### Calculated band gap, net spin moment per atom and formation energy of crystals that contain magnesium

The band gap, net spin moment per atom and formation energy of 7 crystals that contain magnesium are listed in the table below. All values were calculated at the PBEsol level with the unnamed code.

| crystal | band gap (eV) | net moment per atom (μB) | formation energy (eV/atom) |
|---|---|---|---|
| Mg2NiO3 (Immm) | 1.37 | 0.0 | −2.060 |
| Mg4VO5 (I4/m) | 0.36 | 0.3 | −2.512 |
| MgTi (P4/mmm) | 0.00 | 0.4 | 0.236 |
| MgCo3O4 (P2/m) | 0.00 | 0.0 | −1.167 |
| MgCoPt2O4 (P2/m) | 0.00 | 0.0 | −1.242 |
| MgTiPt2 (P4/mmm) | 0.00 | 0.1 | −0.900 |
| MgRu2 (cubic Laves) | 0.00 | 0.3 | 0.233 |

A larger band gap is generally accompanied by a lower formation energy, although the trend is not strict. An exception is found for Mg2NiO3 and Mg4VO5. The band gap of Mg2NiO3 is larger (1.37 eV against 0.36 eV), yet its formation energy is higher (−2.060 eV/atom against −2.512 eV/atom). Among the crystals considered, MgTi has the highest formation energy, at 0.236 eV/atom, while the lowest formation energy, −2.512 eV/atom, is obtained for Mg4VO5.